**Calculated volume per atom, density and band gap of crystals of space group Cm**

The table below gives calculated volume per atom, density and band gap for 15 crystals of space group Cm, obtained with rev-vdW-DF2 as implemented in VASP.

```
crystal      volume per atom (Å³)  density (g/cm³)  band gap (eV)
SiTe3O                     26.060              5.4            0.0
Pt4TeSe7                   21.212              9.5            0.0
Mo3SnTe6Se2                25.933              7.1            0.0
WMoTe4                     25.585              8.5            0.8
AlB4As2N3                  13.246              3.3            0.5
Ga3Sb3As4P2                24.302              5.3            0.0
ZnPb3O4                    18.854              8.3            0.8
InSb3Te6                   32.294              6.4            0.0
BiSb3Te2Se4                29.362              6.5            0.3
Bi5SbTe2S7                 27.823              6.6            0.3
Zn5Ge3O8                   12.786              5.5            0.4
WMo3Te6Se2                 24.274              8.0            0.7
MgZn2SnO4                  12.528              5.6            1.0
Sn6Se11S                   25.927              5.7            0.4
ScSb3Te2Se4                28.122              5.8            0.5
```

Pt4TeSe7 has the highest density of all entries, at 9.5 g/cm³. At the other end is AlB4As2N3, with 3.3 g/cm³. Sorting by volume per atom does not bring the values of density into any recognisable order. Throughout this data set, density is taken as mean atomic mass divided by volume per atom. In u and Å³ this gives u/Å³, and multiplying by 1.6605 converts it to g/cm³. For Ga3Sb3As4P2 and WMo3Te6Se2, the volume per atom is much the same, 24.302 Å³ as against 24.274 Å³. The density is not: 5.3 g/cm³ for Ga3Sb3As4P2 and 8.0 g/cm³ for WMo3Te6Se2. Splitting the table, the 3 crystals that contain molybdenum average 7.9 g/cm³ in density, and the remainder 6.2 g/cm³.